For 15 crystals that contain magnesium, the density, formation energy and longitudinal speed of sound listed here were calculated with PET-MAD-S 1.6, using UPET 0.3.1. As for the mean atomic mass, it follows from the formula and involves no calculation.

| crystal | density (g/cm³) | formation energy (eV/atom) | mean atomic mass (u) | longitudinal speed of sound (km/s) |
|---|---|---|---|---|
| MgCdHg2Se4 (Pmm2) | 6.19 | -0.679 | 106.72 | 3.25 |
| Mg2Zn3Cd2HgTe8 (Cm) | 5.45 | -0.657 | 105.69 | 3.38 |
| La4MgZn3 (Im-3m) | 5.86 | -0.239 | 97.01 | 3.14 |
| Mg2Cd3Te3Se2 (Cm) | 4.88 | -0.893 | 92.66 | 3.51 |
| Mg3Zn4Cd2Se9 (Cm) | 4.66 | -1.039 | 70.56 | 4.18 |
| Mg3Zn5CdSe9 (P31m) | 4.60 | -1.048 | 67.94 | 4.29 |
| MgSc4ZnSe8 (F-43m) | 4.39 | -1.745 | 64.38 | 4.74 |
| Mg3Hg2S5 (I-4m2) | 4.38 | -1.090 | 63.44 | 4.28 |
| MgCd4S5 (I-4) | 4.25 | -0.999 | 63.42 | 4.39 |
| MgCu2Se2 (P-4m2) | 5.25 | -0.589 | 61.87 | 4.36 |
| MgReN2 (P6_3/mmc) | 10.45 | -0.548 | 59.63 | 6.30 |
| Mg2GeSnP4 (I-4) | 3.19 | -0.404 | 45.48 | 5.64 |
| Mg2Ge2SeC2S (Fmm2) | 3.92 | -0.086 | 41.12 | 6.11 |
| Li4Mg8Ga3Ag (Pm-3m) | 3.11 | -0.210 | 33.70 | 5.27 |
| Mg10Al3Sn (Cm) | 2.43 | -0.034 | 31.62 | 5.70 |

In general, a higher mean atomic mass goes with a lower longitudinal speed of sound, though not in every case. For MgReN2, the mean atomic mass of 59.63 u exceeds the 33.70 u of Li4Mg8Ga3Ag, yet its longitudinal speed of sound is higher, 6.30 km/s against 5.27 km/s, contrary to the trend. Another counterexample involves MgSc4ZnSe8 and MgCu2Se2. The mean atomic mass of MgSc4ZnSe8 is higher, at 64.38 u against 61.87 u for MgCu2Se2, whereas its longitudinal speed of sound, 4.74 km/s, is higher than that of MgCu2Se2, 4.36 km/s. The 6 crystals that contain cadmium have a mean longitudinal speed of sound of 3.83 km/s, the others one of 5.06 km/s.